Calculated with HSE03 in VASP, the maximum gap near the Fermi level and maximum atomic spin moment of 8 point defects in crystals that contain germanium are listed here. The structures used here had been relaxed with r2SCAN.

| crystal | crystal structure | defect | max. gap near the Fermi level (eV) | max. spin moment of an atom (μB) |
|---|---|---|---|---|
| K2GeF6 | P-3m1 | K vacancy, cell of 26 atoms | 8.10 | 0.1 |
| GeSnBi4Se8 | – | 12.5% Pb, sheet | 0.28 | 0.1 |
| SiGe | zinc blende | Zn-doped, cell of 54 atoms | 0.49 | 0.1 |
| LaYGeO5 | Pc | H interstitial, cell of 33 atoms | 2.97 | 0.2 |
| Si3Ge3N8 | Pm | Sb-doped, cell of 28 atoms | 1.86 | 0.2 |
| Mg4SiGeO8 | P3m1 | Mg vacancy (site 1 of 2), cell of 27 atoms | 4.24 | 0.4 |
| SiGe5N8 | Pm | Ge vacancy (site 3 of 5), cell of 27 atoms | 1.22 | 0.6 |
| Si2GeSnO8 | Cmm2 | Si vacancy (site 2 of 2), cell of 23 atoms | 2.39 | 0.7 |

Averaged over the 5 crystals that contain silicon, the maximum atomic spin moment is 0.4 μB, against 0.1 μB for the rest. Across these crystals, maximum atomic spin moment and maximum gap near the Fermi level appear unrelated.